Calculated formation energy and lattice parameter a of crystals of space group P4/mmm that contain tellurium

CP2K was used with PBEsol to calculate the formation energy and lattice parameter a of the 9 crystals of space group P4/mmm that contain tellurium tabulated below.

\begin{tabular}{lrr}
\hline
crystal & formation energy (eV/atom) & a (Å) \\
\hline
In8Te3SO8 & -0.964 & 3.8419 \\
CuGeTeSe & -0.063 & 3.8612 \\
Y8Te3SO8 & -3.114 & 3.8650 \\
PtGeTeSe & -0.114 & 3.9162 \\
GeSnTeSe & -0.205 & 4.3002 \\
GePbTeSe & -0.203 & 4.3652 \\
GeSnTe2 & -0.183 & 4.3692 \\
Sn2TeSe & -0.381 & 4.3978 \\
SrMgTe2 & -1.119 & 4.4980 \\
\hline
\end{tabular}

Across these entries, lattice parameter a does not follow formation energy in any obvious way. The 3 crystals that contain tin have a mean lattice parameter a of 4.3557 Å. For the remaining entries the mean is 4.0579 Å. Whether each of these crystals can be made is not shown by the calculations, and some of them exist only on paper.